## Mean nearest-neighbour distance and density across crystals of space group C2/m

This table covers 13 crystals of space group C2/m. It shows mean nearest-neighbour distance and density. These were computed with PET-OMat-S, using UPET. The mean atomic mass is not a calculated result. It follows from the formula.

| crystal | mean nearest-neighbour distance (Å) | mean atomic mass (u) | density (g/cm³) |
|---|---|---|---|
| Cr3Te4 | 2.756 | 95 | 6.352 |
| Pt6WMo2 | 2.751 | 172 | 18.532 |
| NbAs2 | 2.646 | 81 | 7.229 |
| SiGePb2 | 2.618 | 129 | 7.240 |
| Pd3Bi2Se2 | 2.595 | 128 | 9.459 |
| CsLi2AuS2 | 2.526 | 68 | 3.466 |
| Al5Co2Ir3 | 2.523 | 83 | 10.614 |
| Co3PdSi8 | 2.322 | 42 | 5.180 |
| Ce3ZrO8 | 2.276 | 53 | 6.823 |
| Sc4AlInN6 | 2.181 | 34 | 4.970 |
| ZrW5N6 | 2.089 | 91 | 13.597 |
| Ca2TiPtO6 | 2.070 | 42 | 6.024 |
| CdHg2C3N6 | 1.541 | 53 | 6.077 |

The mean nearest-neighbour distance ranges from 1.541 Å for CdHg2C3N6 to 2.756 Å for Cr3Te4. Compare mean nearest-neighbour distance and mean atomic mass. In most cases, the crystal with the larger mean nearest-neighbour distance also has the higher mean atomic mass. The tendency does not hold for CsLi2AuS2 and ZrW5N6. The mean nearest-neighbour distance is 2.526 Å for CsLi2AuS2 and 2.089 Å for ZrW5N6. The mean atomic mass is 68 u for CsLi2AuS2 and 91 u for ZrW5N6, so lower for CsLi2AuS2. Cr3Te4 and Pt6WMo2 have nearly the same mean nearest-neighbour distance: 2.756 Å and 2.751 Å. Their mean atomic mass differs clearly: 95 u against 172 u.